Ionisation energy and band gap of sheets that contain zirconium, computed values

For 8 sheets that contain zirconium, the ionisation energy and band gap given here were obtained from LAK calculations carried out with VASP. The geometries were taken from an earlier relaxation with PBE+D3(BJ).

| crystal | form | ionisation energy (eV) | band gap (eV) |
|---|---|---|---|
| ZrV2H2O6 | single layer | 8.090 | 3.271 |
| ZrSnN2Cl2 | 2 layers | 7.440 | 1.929 |
| ZrSn3S8 | 2 layers | 7.092 | 1.371 |
| ZrHf2S6 | 2 layers | 6.817 | 1.653 |
| ZrHfSeS3 | 2 layers | 6.425 | 1.255 |
| ZrSn3Se8 | single layer | 6.355 | 0.735 |
| ZrSeS | 4 layers | 6.153 | 0.936 |
| ZrHfSe2S2 | 2 layers | 6.144 | 1.047 |

At one end of the range stands ZrV2H2O6, whose band gap of 3.271 eV is the largest in the table, and at the other end ZrSn3Se8, with 0.735 eV. The band gap and the ionisation energy tend to rise together: where the band gap is larger, the ionisation energy is mostly higher too. The tendency does not hold for every pair. ZrHfSe2S2 has the larger band gap (1.047 eV against 0.735 eV for ZrSn3Se8), yet its ionisation energy of 6.144 eV is lower than that of ZrSn3Se8, at 6.355 eV. For the 4 crystals that contain selenium, the mean band gap comes to 0.993 eV, and for the others to 2.056 eV.